I used MACE with MACE-MPA-0 to calculate the transverse speed of sound, density and volume per atom of the 14 crystals of space group P2/m in this table.

```
crystal      transverse speed of sound (km/s)  density (g/cm³)  volume per atom (Å³)
TaVC2                                   4.191            10.41                 10.21
ScAl2InN4                               4.858             5.40                 10.36
HfTi2N3                                 4.113             8.44                 10.37
SiGeSn2O8                               4.327             6.04                 10.67
MnFe2Ni                                 2.996             8.18                 11.44
MnFe2Ni3                                3.226             8.21                 11.55
AlInCu2O4                               3.045             5.63                 12.27
HfCd4SiO8                               2.498             7.46                 12.46
YScIn2N4                                3.466             6.66                 13.07
TaNbAs4                                 3.015             8.75                 18.15
Co3CuTe4                                1.993             8.34                 18.69
Ge2Sn4Se3S3                             2.086             5.33                 24.72
Pb4TeSeS2                               1.694             7.59                 30.05
K6BrCl5                                 2.109             2.03                 33.52
```

Sorting by volume per atom roughly reverses the order by transverse speed of sound, since larger volumes per atom tend to come with lower transverse speeds of sound. I note YScIn2N4 against MnFe2Ni as an exception: the volume per atom is 13.07 Å³ vs. 11.44 Å³, so the volume per atom of YScIn2N4 is larger, while its transverse speed of sound, 3.466 km/s, is higher than the 2.996 km/s I get for MnFe2Ni. I split the table: the 3 crystals that contain nitrogen average 4.146 km/s in transverse speed of sound, the remaining ones 2.835 km/s. I get the highest transverse speed of sound for ScAl2InN4, at 4.858 km/s, and the lowest transverse speed of sound for Pb4TeSeS2, at 1.694 km/s.

These are calculated results only. They do not show whether all the crystals can be made, and some have never existed except on paper.